The table that follows gives calculated values of change in volume per atom, distance to the site's neighbours and substitution energy for 11 lead-doped crystals. All calculations were run in SevenNet 0.13.0 with SevenNet-0+D3(BJ).

```
crystal	crystal structure	defect	change in volume (%)	mean distance to neighbours (Å)	substitution energy (eV)
Y2O3	Ia-3	Pb-doped, cell of 40 atoms	1.043	2.4219	6.9
MgAl2C2	P-3m1	Pb-doped, cell of 30 atoms	4.291	2.2841	4.3
InSe	P6_3/mmc	Pb-doped, cell of 32 atoms	0.501	2.8266	0.5
Bi3SbTe3Se3	Cm	Pb-doped, cell of 30 atoms	0.195	3.1261	-0.1
Sc2GaInN4	P2_1/m	Pb-doped, cell of 32 atoms	3.473	2.3529	3.0
As2Te3	R-3m	Pb-doped, cell of 35 atoms	1.575	3.1159	-0.2
NaLiTaNbO6	R3	Pb-doped, cell of 40 atoms	2.740	2.5573	2.5
InAlSb2	R3m	Pb-doped, cell of 28 atoms	2.637	2.9929	0.5
CdP2	Pna2_1	Pb-doped, cell of 24 atoms	2.817	2.6711	1.3
GaInSe2	P-6m2	Pb-doped, cell of 32 atoms	0.560	2.7902	0.6
Bi2BrClO2	Imma	Pb-doped, cell of 24 atoms	1.642	2.5052	0.8
```

No crystal in the table exceeds Pb-doped MgAl2C2 in change in volume per atom (4.291 %), and none falls below Pb-doped Bi3SbTe3Se3 (0.195 %). The table shows a general tendency for the distance to the site's neighbours to decrease with increasing change in volume per atom, even if individual crystals depart from it. A comparison of Pb-doped InAlSb2 with Pb-doped Y2O3 runs the other way. With 2.637 % against 1.043 %, the change in volume per atom of Pb-doped InAlSb2 is larger, while its distance to the site's neighbours, 2.9929 Å against 2.4219 Å, is larger. Of the crystals listed, 3 contain selenium. Their mean change in volume per atom is 0.419 %, against 2.527 % for the remainder.

All defects considered here are neutral. Their energies are given for atoms exchanged with the pure elements.